**Density, formation energy and mean nearest-neighbour distance of crystals that contain hafnium**

We calculated the density, formation energy and mean nearest-neighbour distance of 10 crystals that contain hafnium with PBEsol, using VASP 6.6.1. The results are listed below. The mean atomic mass is not a calculated result. It follows directly from the formula.

| crystal | structure | density (g/cm³) | mean atomic mass (u) | formation energy (eV/atom) | mean nearest-neighbour distance (Å) |
|---|---|---|---|---|---|
| ZrHfW4 | F-43m | 15.4 | 167.5 | -0.15 | 2.8275 |
| HfTa5Ge3C3 | P3m1 | 11.0 | 111.4 | 0.16 | 2.2259 |
| SrHfZn4Sb4 | P2/m | 7.3 | 101.5 | -0.21 | 2.7640 |
| Hf4VN5 | R-3m | 12.9 | 83.5 | -1.80 | 2.1964 |
| HfTi3Se8 | P1 | 6.5 | 79.5 | -1.00 | 2.5169 |
| Ba2HfNbO6 | Fm-3m | 7.7 | 64.2 | -3.24 | 2.2090 |
| HfNb2CrC4 | R3m | 9.1 | 58.0 | -0.52 | 2.1787 |
| Hf3Ti2O10 | I4/mmm | 8.8 | 52.7 | -3.31 | 2.1256 |
| Y2HfTiC8 | Pmmm | 7.1 | 41.7 | 0.11 | 1.8667 |
| MgHfAl4N6 | Cm | 4.8 | 32.9 | -1.46 | 1.9114 |

Compared pair by pair, the crystal whose mean nearest-neighbour distance is larger usually has the higher mean atomic mass too. The tendency does not hold for SrHfZn4Sb4 and HfTa5Ge3C3. Although SrHfZn4Sb4 has a larger mean nearest-neighbour distance (2.7640 Å against 2.2259 Å), its mean atomic mass of 101.5 u is lower than the 111.4 u of HfTa5Ge3C3. ZrHfW4 has the largest mean nearest-neighbour distance in the table, 2.8275 Å, and Y2HfTiC8 has the smallest mean nearest-neighbour distance, 1.8667 Å.